Data on germanium vacancies: outward shift of the neighbours, maximum shift of a host atom and defect formation energy

The values in this table are calculated outward shift of the neighbours, maximum shift of a host atom and defect formation energy for 8 germanium vacancies, obtained with PBEsol as implemented in GPAW.

```
crystal	crystal structure	defect	mean outward shift of neighbours (Å)	max. shift of a host atom (Å)	defect formation energy (eV)
Si3Ge7	R3m	Ge vacancy (site 1 of 7), cell of 29 atoms	-0.6	2.2	2.1
Si2Ge	P3m1	Ge vacancy (site 2 of 2), cell of 23 atoms	-0.6	2.0	2.5
SiGe5Sn2	R3m	Ge vacancy (site 1 of 5), cell of 31 atoms	-0.5	1.9	-0.1
Ge3C	P-6m2	Ge vacancy (site 3 of 3), cell of 31 atoms	-0.5	0.6	-0.6
SiGe2C	P-4m2	Ge vacancy, cell of 31 atoms	-0.2	0.6	1.5
Si3Ge5	Cm	Ge vacancy (site 4 of 5), cell of 31 atoms	-0.4	0.5	2.9
GeBiSbTe4	–	Ge vacancy, sheet, cell of 27 atoms	-0.3	0.3	1.6
GeP3	R-3m	Ge vacancy, cell of 31 atoms	0.1	0.1	1.3
```

Where the outward shift of the neighbours is larger, the maximum shift of a host atom is mostly smaller. The tendency does not hold for the Ge vacancy in SiGe2C and the Ge vacancy in Si3Ge5. Although the outward shift of the neighbours of the Ge vacancy in SiGe2C, -0.2 Å, is larger than that of the Ge vacancy in Si3Ge5, -0.4 Å, its maximum shift of a host atom of 0.6 Å is larger than the 0.5 Å of the Ge vacancy in Si3Ge5. Averaged over the 5 crystals that contain silicon, the outward shift of the neighbours is -0.5 Å. For the rest it is -0.2 Å.